Calculated change in volume per atom and distance to the site's neighbours for point defects in crystals that contain selenium

For 11 point defects in crystals that contain selenium, the change in volume per atom and distance to the site's neighbours were calculated with PET-OMat-S+D3(BJ) using UPET 0.3.1. The results are collected in the following table.

| crystal | crystal structure | defect | change in volume (%) | mean distance to neighbours (Å) |
|---|---|---|---|---|
| Zr2SeS3 | P3m1 | 16.7% As | -1.1 | 2.748 |
| GaInSe2 | P-6m2 | Pb-doped, cell of 32 atoms | 0.4 | 2.794 |
| W4Te3Se5 | P3m1 | Bi-doped, cell of 36 atoms | 1.2 | 2.853 |
| Ga4TeSe2S | R3m | Cl-doped, cell of 32 atoms | 1.6 | 2.604 |
| Cd2TeSe | P3m1 | Bi-doped, cell of 36 atoms | 0.5 | 2.802 |
| SnSe2 | P6_3mc | Bi-doped, −3% biaxial strain in the (0001) plane, cell of 24 atoms | 0.6 | 2.809 |
| Mo4TeSe5S2 | P3m1 | 20% Cl | 0.1 | 2.590 |
| W3MoSe6S2 | Pm | As-doped, cell of 24 atoms | -0.3 | 2.567 |
| GaIn3Te2Se2 | P3m1 | 16.7% Hg | -1.1 | 2.813 |
| Hf5Se4S6 | P3m1 | Y-doped, cell of 45 atoms | 0.8 | 2.686 |
| HfSeS | Cm | 11.1% N | -0.7 | 2.051 |

The change in volume per atom and the distance to the site's neighbours do not appear to be related in any systematic way for these crystals.